We calculated the effective electron mass, band gap and formation energy of 9 crystals of three elements with PBEsol+D3. The calculations were run in SIESTA. The results are in the table. The column with the mean atomic mass needs no calculation. The formula is enough to find it.

| crystal | structure | mean atomic mass (u) | electron mass (mₑ) | band gap (eV) | formation energy (eV/atom) |
|---|---|---|---|---|---|
| K3ZnH5 | I4/mcm | 21 | 0.55 | 3.524 | -0.368 |
| K3BrCl2 | P-3m1 | 45 | 0.42 | 4.688 | -2.223 |
| Al4As3P | P-43m | 45 | 0.29 | 1.250 | -0.473 |
| ZnSnO3 | R32 | 46 | 0.18 | 0.975 | -1.763 |
| LaAlS3 | R-3c | 52 | 0.74 | 1.258 | -1.790 |
| MgZnBr4 | P2/m | 68 | 0.33 | 3.564 | -1.513 |
| Al4Sb3As | I-42m | 69 | 0.20 | 1.052 | -0.186 |
| Zn2TeSe | P3m1 | 84 | 0.10 | 0.606 | -0.339 |
| Cd3Te2S | I-4m2 | 104 | 0.07 | 0.730 | -0.371 |

Crystals with a larger effective electron mass mostly have a larger band gap as well. This is a trend, not a strict rule. An exception is LaAlS3. Its effective electron mass is larger than that of K3BrCl2, at 0.74 mₑ against 0.42 mₑ. Its band gap is smaller, though, at 1.258 eV against 4.688 eV. The largest effective electron mass belongs to LaAlS3, with 0.74 mₑ. The smallest effective electron mass belongs to Cd3Te2S, with 0.07 mₑ.

Band gaps from PBEsol+D3 are usually smaller than measured ones.